# Crystals of space group P4/mmm that contain tungsten, with elastic constant C33, shear modulus and elastic constant C11

Each of the 8 crystals of space group P4/mmm that contain tungsten in this table has its elastic constant C33, shear modulus and elastic constant C11 given, calculated with PBE in CP2K 2026.2.

| crystal | C33 (GPa) | shear modulus (GPa) | C11 (GPa) |
|---|---|---|---|
| WMo3 | 487.2 | 129.2 | 441.67 |
| NiW | 344.5 | 103.7 | 484.70 |
| Ta3W | 310.8 | 74.7 | 316.64 |
| Re3W | 455.1 | 127.8 | 547.10 |
| TaRh6W | 441.8 | 163.1 | 444.42 |
| TaAl6W | 170.4 | 41.3 | 145.31 |
| PdW | 388.2 | 109.4 | 523.59 |
| Nb3W | 287.0 | 38.4 | 251.08 |

- The elastic constant C33 ranges from 170.4 GPa for TaAl6W up to 487.2 GPa for WMo3.
- Crystals with a higher shear modulus mostly have a higher elastic constant C33 too.
- Compare TaRh6W and WMo3. The shear modulus of TaRh6W is higher, 163.1 GPa against 129.2 GPa, but its elastic constant C33 is lower: 441.8 GPa against 487.2 GPa.